We calculated the lattice parameters a of 15 crystals of space group Pm-3m that contain oxygen with PBEsol as implemented in SIESTA, and the table that follows reports the values obtained. Unlike the other columns, the mean atomic mass was not calculated but derived from the formula of each crystal.

```
crystal  mean atomic mass (u)   a (Å)
Mg3CdO4                    31  4.4109
Sc3AlO                     36  4.3499
NbO                        54  4.1946
MgCu3O4                    35  4.1915
Ag3IO                      93  4.5645
MgCd3O4                    53  4.6292
Y4O                        74  4.8858
Sc4O                       39  4.4908
Ba3GeO                    100  5.3270
La4O                      114  5.1218
La3AlO                     92  4.9949
MgZn3O4                    36  4.2591
WO                        100  4.1042
Ba3PbO                    127  5.4300
Ba3SnO                    109  5.4097
```

Crystals with a higher mean atomic mass tend to have a larger lattice parameter a as well, although the trend is not strict. Not all crystals follow the trend, as WO and Sc4O show. The mean atomic mass is higher for WO (100 u versus 39 u), but the lattice parameter a of WO, 4.1042 Å, is smaller than that of Sc4O, 4.4908 Å.

A second departure from this tendency appears for NbO and Mg3CdO4: although NbO has the higher mean atomic mass (54 u against 31 u), its lattice parameter a of 4.1946 Å is smaller than the 4.4109 Å found for Mg3CdO4. At the upper end of the lattice parameter a values stands Ba3PbO with 5.4300 Å, and at the lower end stands WO with 4.1042 Å. The mean lattice parameter a amounts to 5.3889 Å among the 3 crystals that contain barium and to 4.5164 Å among the remaining ones.